Computed volume per atom, lattice parameter c, elastic constant C13 and transverse speed of sound across crystals of space group R3c that contain oxygen

So far, 8 crystals of space group R3c that contain oxygen have been calculated with PBEsol in the unnamed plane-wave code, and their volume per atom, lattice parameter c, elastic constant C13 and transverse speed of sound are listed in the table.

```
crystal,volume per atom (Å³),c (Å),C13 (GPa),transverse speed of sound (km/s)
ZnSiO3,8.41,12.3796,123.13,5.111
ScAlO3,9.74,13.1525,99.30,5.026
ScGaO3,10.58,13.7400,116.20,3.902
GaInO3,11.03,13.8002,104.46,3.285
ZnSnO3,11.27,14.0100,122.32,3.345
ScInO3,12.14,14.4166,118.69,3.527
HfCdO3,12.66,14.3761,130.14,2.895
YInO3,13.49,14.7375,102.05,3.032
```

The highest transverse speed of sound in the table belongs to ZnSiO3, at 5.111 km/s, and the lowest to HfCdO3, at 2.895 km/s. Looking across the table, transverse speed of sound tends to fall as volume per atom rises, although the trend is not strict.

The trend does not hold for ScInO3 and GaInO3. Although ScInO3 has the larger volume per atom (12.14 Å³ against 11.03 Å³), its transverse speed of sound is higher: 3.527 km/s against 3.285 km/s. For ScAlO3 5.026 km/s, ScGaO3 3.902 km/s, ScInO3 3.527 km/s, the transverse speed of sound decreases steadily as one element moves down its group. Of the crystals listed, 3 contain indium. Their mean transverse speed of sound is 3.281 km/s, while the remaining ones average 4.056 km/s.